## Elastic constant C11, lattice parameter a and elastic constant C33 for a set of crystals of space group P3m1 that contain chlorine

Given: the elastic constant C11, lattice parameter a and elastic constant C33 of 7 crystals of space group P3m1 that contain chlorine, as calculated with PBE+D3(BJ) in the unnamed code.

| crystal | C11 (GPa) | a (Å) | C33 (GPa) |
|---|---|---|---|
| Ca2BrCl3 | 46.5 | 4.11 | 17.4 |
| Cd2BrCl3 | 52.7 | 3.89 | 19.7 |
| ZnCd3Br2Cl6 | 52.1 | 3.82 | 20.5 |
| Mg2BrCl3 | 69.2 | 3.68 | 22.0 |
| Zn3CdBr2Cl6 | 62.3 | 3.67 | 22.4 |
| Zn2BrCl3 | 71.2 | 3.61 | 23.1 |
| TiAsCl | 104.3 | 3.46 | 45.5 |

The lattice parameter a and the elastic constant C33 put the crystals in exactly opposite orders.